**Calculated basal-plane Drude plasma energy and basal-plane product of resistivity and mean free path of crystals of the WC type**

Calculated basal-plane Drude plasma energy and basal-plane product of resistivity and mean free path are tabulated for 13 crystals of the WC type. Calculations were done with PBE in FLEUR. The crystal structures had been relaxed with a different method, PBEsol, before these calculations. No calculation was needed for the mean atomic mass, which follows directly from the formula.

```
crystal  basal-plane Drude plasma energy (eV)  basal-plane product of resistivity and mean free path (×10⁻¹⁶ Ω m²)  mean atomic mass (u)
WC                                       3.30                                                               23.966                 97.93
TiAl                                     5.12                                                                6.570                 37.42
MoP                                      5.22                                                               12.567                 63.46
AlCu                                     6.19                                                               13.190                 45.26
CdPd                                     6.42                                                                9.304                109.41
ZnPt                                     7.08                                                                7.611                130.23
FeRu                                     7.31                                                                4.917                 78.46
InAg                                     7.55                                                               11.169                111.34
GaAg                                     7.66                                                               10.503                 88.80
RuMo                                     7.68                                                                5.327                 98.51
LiPt                                     8.05                                                                7.232                101.01
RuOs                                     8.16                                                                5.748                145.65
IrRu                                     8.23                                                                5.085                146.64
```

IrRu has the highest basal-plane Drude plasma energy in the table, at 8.23 eV. WC has the lowest, at 3.30 eV. A higher basal-plane Drude plasma energy mostly goes with a higher mean atomic mass here. Against this trend, the mean atomic mass of GaAg (88.80 u) is lower than that of CdPd (109.41 u), even though the basal-plane Drude plasma energy of GaAg (7.66 eV) is higher than that of CdPd (6.42 eV).